# Point defects in crystals that contain sodium: distance to the site's neighbours and maximum gap near the Fermi level

Below are distance to the site's neighbours and maximum gap near the Fermi level of 10 point defects in crystals that contain sodium. All values were calculated with PBEsol in Quantum ESPRESSO.

| crystal | crystal structure | defect | mean distance to neighbours (Å) | max. gap near the Fermi level (eV) |
|---|---|---|---|---|
| NaHF2 | I4/mcm | Ca-doped, cell of 32 atoms | 2.3641 | 6.47 |
| Cs2NaLaCl6 | Fm-3m | K-doped, cell of 40 atoms | 2.8307 | 4.99 |
| NaCl | rock salt | Se-doped, cell of 54 atoms | 2.9068 | 3.57 |
| Na2PtH6 | Fm-3m | Li-doped, cell of 36 atoms | 2.4669 | 3.27 |
| Na2Ta4O11 | R-3c | Ag-doped, cell of 34 atoms | 2.6268 | 2.95 |
| NaAlH2CO5 | Imma | P-doped, cell of 40 atoms | 1.7364 | 2.53 |
| Na2TiMoO6 | R3 | Zr-doped, cell of 40 atoms | 2.0257 | 1.94 |
| NaCrO2 | R-3m | F-doped, cell of 28 atoms | 2.2371 | 0.85 |
| NaAgH2O2 | P2_12_12 | Hg-doped, cell of 36 atoms | 2.4184 | 0.43 |
| Na3AgO | Pm-3m | Hg-doped, cell of 35 atoms | 3.3372 | 0.32 |

Maximum gap near the Fermi level and distance to the site's neighbours are not clearly related here. For the 4 crystals that contain hydrogen, mean distance to the site's neighbours is 2.2464 Å. For all others it is 2.6607 Å.